Calculations with PET-OMat-S in UPET supplied the Poisson's ratio, volume per atom and longitudinal speed of sound shown for the 8 crystals that contain selenium in this table.

| crystal | Poisson's ratio | volume per atom (Å³) | longitudinal speed of sound (km/s) |
|---|---|---|---|
| NaGaHg2Se3S (Cm) | 0.35 | 28.3 | 3.06 |
| Cd2HgTeSeS (C2) | 0.34 | 30.9 | 3.20 |
| Ir3Te5Se (Cm) | 0.29 | 23.9 | 3.75 |
| BeCu2GeTe3Se (P1) | 0.29 | 24.7 | 3.98 |
| GeSnTeSe (P1) | 0.28 | 29.3 | 2.94 |
| Mg3PbSe4 (Pm-3m) | 0.25 | 23.8 | 4.45 |
| Ca4Te3Se (Pm-3m) | 0.23 | 31.3 | 4.11 |
| TaNbV2Se8 (P-1) | 0.16 | 21.4 | 4.08 |

Sorting the table by Poisson's ratio shows the longitudinal speed of sound changing in the opposite direction in most cases, if not in all. Among the crystals that break the pattern are Cd2HgTeSeS and GeSnTeSe, where a higher Poisson's ratio for Cd2HgTeSeS (0.34 against 0.28) goes with a higher longitudinal speed of sound (3.20 km/s against 2.94 km/s). The Poisson's ratio ranges from 0.16 for TaNbV2Se8 to 0.35 for NaGaHg2Se3S.

Whether every one of these crystals can be synthesised is not something these calculations reveal, and some are known only as hypothetical structures.